I ran PBEsol calculations in VASP for 7 films that contain ruthenium, and the table gives the resulting work function and surface energy.

```
crystal          crystal structure    film  work function (eV)  surface energy (J/m²)
BaSrRuO4(100)                 I4mm   3.9 Å                2.62                    0.9
RuWO4(010)                    Cmmm   3.4 Å                5.81                    0.9
RuSb2(010)                    Pnnm  10.0 Å                4.68                    1.3
NiRu2Si2Ge(110)             P4/mmm   6.3 Å                4.91                    1.4
Al3CuRu(110)                  I4mm   4.4 Å                4.63                    1.5
IrRuSiGe(110)                 P4mm   4.1 Å                5.08                    1.7
TaRu(11-20)                   R-3m   5.8 Å                4.12                    2.5
```

The work function ranged from 2.62 eV for BaSrRuO4(100) up to 5.81 eV for RuWO4(010). There was no clear trend between the surface energy and the work function in this set.